# Volume per atom, Poisson's ratio and estimated Vickers hardness of crystals of space group P3m1 from calculation

In what follows, 18 crystals of space group P3m1 are compared by their volume per atom, Poisson's ratio and estimated Vickers hardness, all calculated with PET-OMat-S in UPET.

| crystal | volume per atom (Å³) | Poisson's ratio | estimated Vickers hardness (GPa) |
|---|---|---|---|
| Al4In4Sb5As3 | 30.7 | 0.2904 | 3.4 |
| Si12SnC3 | 17.1 | 0.2353 | 8.5 |
| Al5GaSb3As3 | 26.9 | 0.2561 | 4.8 |
| Si5Ge | 20.9 | 0.2139 | 8.8 |
| GaBN2 | 8.8 | 0.2779 | 17.9 |
| Si4GeSn2C5 | 14.0 | 0.2593 | 11.9 |
| AlGaSbAs | 26.8 | 0.2536 | 4.8 |
| B4PN3 | 7.2 | 0.3230 | 15.7 |
| Al3GaIn2As6 | 25.5 | 0.2648 | 4.9 |
| AlIn2P2N | 21.0 | 0.2995 | 5.4 |
| Si4GeC5 | 10.8 | 0.1620 | 26.3 |
| Al4GaBN6 | 10.1 | 0.3384 | 10.9 |
| GaIn2N3 | 14.6 | 0.2900 | 9.6 |
| InB2AsP2 | 16.5 | 0.2707 | 7.7 |
| Al4PN3 | 12.6 | 0.2639 | 12.0 |
| Al4GaB7N12 | 8.0 | 0.2361 | 24.7 |
| Al4In2As3P3 | 24.0 | 0.2767 | 5.2 |
| GaIn2As3 | 27.8 | 0.2750 | 4.1 |

In this table the estimated Vickers hardness and the Poisson's ratio show no clear relation. Among the 3 crystals that contain germanium, the mean Poisson's ratio is 0.2117, compared with 0.2768 for the remaining ones.